Table of gap between filled and empty levels and change in volume per atom for cadmium-doped crystals that contain fluorine

Below are the gap between filled and empty levels and change in volume per atom of 6 cadmium-doped crystals that contain fluorine. They were calculated, not measured. The method was r2SCAN, and the program was VASP.

| crystal | crystal structure | defect | gap between filled and empty levels (eV) | change in volume (%) |
|---|---|---|---|---|
| Ag3SO4F | P-43m | Cd-doped, cell of 36 atoms | 0.00 | 0.8 |
| NaIO2F2 | Cmcm | Cd-doped, cell of 24 atoms | 0.00 | 1.1 |
| AlF3 | R-3c | Cd-doped, cell of 32 atoms | 0.00 | 3.3 |
| Sr3AlO4F | I4/mcm | Cd-doped, cell of 36 atoms | 0.25 | 3.4 |
| LiMnF3 | R-3 | Cd-doped, cell of 40 atoms | 0.36 | 4.5 |
| NaHF2 | R-3m | Cd-doped, cell of 32 atoms | 0.38 | 4.9 |

No crystal in the table exceeds the change in volume per atom of Cd-doped NaHF2, which is 4.9 %. None falls below that of Cd-doped Ag3SO4F, which is 0.8 %. Where the gap between filled and empty levels is larger, the change in volume per atom is mostly larger too.